### Change in volume per atom, distance to the site's neighbours and maximum gap near the Fermi level of point defects in crystals that contain chlorine

Here we compare change in volume per atom, distance to the site's neighbours and maximum gap near the Fermi level for 10 point defects in crystals that contain chlorine. The values come from calculations with r2SCAN+D3(BJ), run in VASP.

```
crystal   crystal structure                      defect  change in volume (%)  mean distance to neighbours (Å)  max. gap near the Fermi level (eV)
AgBiSCl2               Cmcm  Zr-doped, cell of 30 atoms                −1.741                           2.7117                               1.356
MgZnCl4               P-4m2  Li-doped, cell of 24 atoms                −1.388                           2.3152                               4.793
ZnCd2Cl6              P-3m1                      25% Ga                −0.715                           2.5905                               2.227
BeCl2                  Ibam   S-doped, cell of 30 atoms                −0.294                           2.0760                               4.711
BiSCl                  Pnma                     12.5% P                 0.304                           2.6822                               0.991
ScCl3                   R-3                    12.5% Zr                 0.314                           2.5340                               3.602
AlClO                  Pmmn   N-doped, cell of 24 atoms                 0.943                           1.9560                               4.956
ZrCl4                  P2/c  Br-doped, cell of 30 atoms                 1.045                           2.4684                               3.664
ZrNCl                  R-3m  Br-doped, cell of 24 atoms                 1.377                           3.0355                               2.019
CuBiSCl2               Cmcm                      25% Zn                 3.716                           2.4217                               0.715
```

Of all the crystals here, N-doped AlClO has the largest maximum gap near the Fermi level. Its value is 4.956 eV. The smallest maximum gap near the Fermi level is that of CuBiSCl2 with 25% Zn, 0.715 eV. Crystals with a larger maximum gap near the Fermi level mostly have a smaller distance to the site's neighbours. The trend is not strict.

Not every crystal fits. ZnCd2Cl6 with 25% Ga has a larger maximum gap near the Fermi level than CuBiSCl2 with 25% Zn (2.227 eV against 0.715 eV), but a larger distance to the site's neighbours (2.5905 Å against 2.4217 Å). The same happens with Br-doped ZrNCl and BiSCl with 12.5% P. Here Br-doped ZrNCl has a larger maximum gap near the Fermi level (2.019 eV, compared with 0.991 eV for BiSCl with 12.5% P). Its distance to the site's neighbours, however, is larger. The values are 3.0355 Å for Br-doped ZrNCl and 2.6822 Å for BiSCl with 12.5% P. The 3 crystals that contain sulfur have a mean maximum gap near the Fermi level of 1.021 eV. The others average 3.710 eV.